The table below lists the Grüneisen parameter, minimum optical phonon frequency and formation energy of 10 crystals that contain aluminium. All values were calculated with PET-OMAD-S in UPET.

```
crystal,structure,Grüneisen parameter at 300 K,min. optical phonon at Γ (cm⁻¹),formation energy (eV/atom)
AlGa3P4,R3m,0.60,61,-0.443
InAlN2,I-42d,0.62,135,-0.731
NbAl,Cmmm,1.53,200,-0.265
AlRh,NiAs type,1.77,98,-0.763
Al3Cu,I4/mmm,1.52,98,-0.027
AlIn2P3,Imm2,0.56,65,-0.320
AlB2,P6/mmm,2.03,291,-0.039
InAlSb2,P3m1,0.23,40,-0.080
AlGa2SbP2,P3m1,0.45,53,-0.294
Al4SbAs2P,R3m,0.60,47,-0.350
```

The highest minimum optical phonon frequency in the table is found for AlB2 (291 cm⁻¹), and the lowest minimum optical phonon frequency for InAlSb2 (40 cm⁻¹). In general, the Grüneisen parameter tends to be larger where the minimum optical phonon frequency is higher. This is a tendency, not a strict rule. An exception to this tendency is formed by InAlN2 and AlRh. The minimum optical phonon frequency of InAlN2 is higher (135 cm⁻¹ against 98 cm⁻¹), yet its Grüneisen parameter (0.62) is smaller than that of AlRh (1.77). The 3 crystals that contain antimony have a mean minimum optical phonon frequency of 47 cm⁻¹. For the others, a mean of 135 cm⁻¹ is found.